Listed below are the volume per atom, effective hole mass and effective electron mass of 10 crystals of space group Cm. All values are calculated, with PBEsol as the method and Quantum ESPRESSO as the program.

| crystal | volume per atom (Å³) | hole mass (mₑ) | electron mass (mₑ) |
|---|---|---|---|
| Ga5InN6 | 12.0 | 0.39 | 0.136 |
| AlB3N4 | 7.0 | 0.94 | 0.470 |
| MgZnPb3Te5 | 31.2 | 0.25 | 0.260 |
| Mg2CdHgTe4 | 33.9 | 0.23 | 0.097 |
| AlIn3P4 | 24.0 | 0.19 | 0.090 |
| ZrTiSnPb3O9 | 13.6 | 0.69 | 0.360 |
| Ga3In3AsP5 | 23.1 | 0.12 | 0.059 |
| Al5BP6 | 18.7 | 0.35 | 0.328 |
| Al3GaO6 | 9.8 | 3.44 | 0.352 |
| AlIn3N4 | 14.1 | 0.18 | 0.069 |

Among all entries, the effective hole mass is largest for Al3GaO6, with 3.44 mₑ, and smallest for Ga3In3AsP5, with 0.12 mₑ. Crystals with a larger effective electron mass tend to have a larger effective hole mass as well, although the relation is not strict. This does not hold for AlB3N4 and Al3GaO6. The effective electron mass is 0.470 mₑ for AlB3N4 and 0.352 mₑ for Al3GaO6, while the effective hole mass is 0.94 mₑ and 3.44 mₑ, so the effective hole mass of AlB3N4 is smaller. Taking separately the 3 crystals that contain gallium, one obtains a mean effective hole mass of 1.32 mₑ. The other crystals give a mean of 0.40 mₑ.